# The work function and density of states near the Fermi level of films that contain palladium

The following table summarises the work function and density of states near the Fermi level obtained so far for 9 films that contain palladium. Every value comes from a calculation with vdW-DF-C09, run in SIESTA 5.4.2. Before these calculations, the crystal structures had been relaxed with PBEsol.

```
crystal,crystal structure,film,work function (eV),DOS within 0.2 eV of the Fermi level (states/eV per atom)
Ni3Pd2Pt(100),–,"13 Å, Pt at the surface",5.37,1.7
Ni3CuPd2(100),–,"13 Å, Cu at the surface",4.79,1.5
PdPtSiGe(110),Pmc2_1,9.3 Å,4.80,0.4
Ni3AuPd2(100),–,"13 Å, Au at the surface",5.18,1.5
NiPd(100),–,"13 Å, Pd at the surface",5.11,1.6
Li2Au3Pd3(111),–,"9 Å, Pd at the surface",4.61,0.3
Mn2NiPd(110),P4/mmm,6.1 Å,4.47,0.6
PdSb2(001),Pa-3,9.7 Å,4.28,0.4
Pd2Pt3(100),C2/m,4.0 Å,5.29,1.5
```

There is a general tendency for the work function to be larger where the density of states near the Fermi level is higher, even if not every crystal follows it. This tendency does not hold everywhere. NiPd(100) has a higher density of states near the Fermi level than Pd2Pt3(100) (1.6 states/eV per atom against 1.5 states/eV per atom), yet its work function of 5.11 eV is smaller than the 5.29 eV of Pd2Pt3(100). The mean work function of the 3 crystals that contain platinum is 5.15 eV. The crystals that remain have a mean work function of 4.74 eV.